Values of band gap and ionisation energy are given for 9 films that contain cadmium. All were calculated with HSE06 in VASP. The crystal structures were relaxed beforehand with r2SCAN.

| crystal | crystal structure | film | band gap (eV) | ionisation energy (eV) |
|---|---|---|---|---|
| Be4CdSe2S3(11-20) | R3m | 3.6 Å | 4.247 | 7.09 |
| V2CdO6(010) | C2/m | 3.6 Å | 4.142 | 8.37 |
| CdSe(10-10) | wurtzite | 3.8 Å | 2.621 | 6.15 |
| Mg2Cd3Te5(11-20) | R3m | 9.2 Å | 2.561 | 6.03 |
| ZnCdO2(11-20) | R3m | 5.1 Å | 2.361 | 6.54 |
| Cd2HgTe2Se(11-20) | P3m1 | 4.5 Å | 2.360 | 5.86 |
| ZnCd4Te4Se(11-20) | R3m | 8.9 Å | 2.196 | 5.87 |
| InCdSbS(11-20) | R3m | 11.0 Å | 1.485 | 5.28 |
| CdSb(010) | Pbca | 12.4 Å | 1.013 | 4.77 |

Across the table, the band gap ranges from 1.013 eV for CdSb(010) to 4.247 eV for Be4CdSe2S3(11-20). A larger band gap mostly goes with a higher ionisation energy in this set. The tendency does not hold in every case. Compare Be4CdSe2S3(11-20) and V2CdO6(010): the former has the larger band gap (4.247 eV against 4.142 eV), but its ionisation energy is lower (7.09 eV against 8.37 eV).